Density of states near the Fermi level and volume per atom of crystals that contain molybdenum, calculated values

For this sheet I ran HSE06 calculations in VASP on 6 crystals that contain molybdenum. The table gives the resulting density of states near the Fermi level and volume per atom. I obtained the mean atomic mass from the formula of each crystal, not from the calculations.

```json
[
  {"crystal": "PtMo3 (Pm-3n)", "DOS within 0.2 eV of the Fermi level (states/eV per atom)": 0.554, "mean atomic mass (u)": 121, "volume per atom (Å³)": 15.260},
  {"crystal": "Ta3MoC4 (Pm-3m)", "DOS within 0.2 eV of the Fermi level (states/eV per atom)": 0.309, "mean atomic mass (u)": 86, "volume per atom (Å³)": 10.793},
  {"crystal": "Co2RuMo (P4/mmm)", "DOS within 0.2 eV of the Fermi level (states/eV per atom)": 0.273, "mean atomic mass (u)": 79, "volume per atom (Å³)": 11.993},
  {"crystal": "Ga6Mo (Fm-3m)", "DOS within 0.2 eV of the Fermi level (states/eV per atom)": 0.672, "mean atomic mass (u)": 73, "volume per atom (Å³)": 16.923},
  {"crystal": "TiTaMoC3 (P3m1)", "DOS within 0.2 eV of the Fermi level (states/eV per atom)": 0.255, "mean atomic mass (u)": 60, "volume per atom (Å³)": 10.348},
  {"crystal": "MoB3 (R-3m)", "DOS within 0.2 eV of the Fermi level (states/eV per atom)": 0.088, "mean atomic mass (u)": 32, "volume per atom (Å³)": 9.025}
]
```

In most cases, the crystal with the larger volume per atom also has the higher density of states near the Fermi level. I note an exception in Co2RuMo and Ta3MoC4: Co2RuMo has the larger volume per atom (11.993 Å³, against 10.793 Å³ for Ta3MoC4), while its density of states near the Fermi level of 0.273 states/eV per atom is lower than the 0.309 states/eV per atom of Ta3MoC4. In this table Ga6Mo has the highest density of states near the Fermi level, 0.672 states/eV per atom, and MoB3 the lowest, 0.088 states/eV per atom.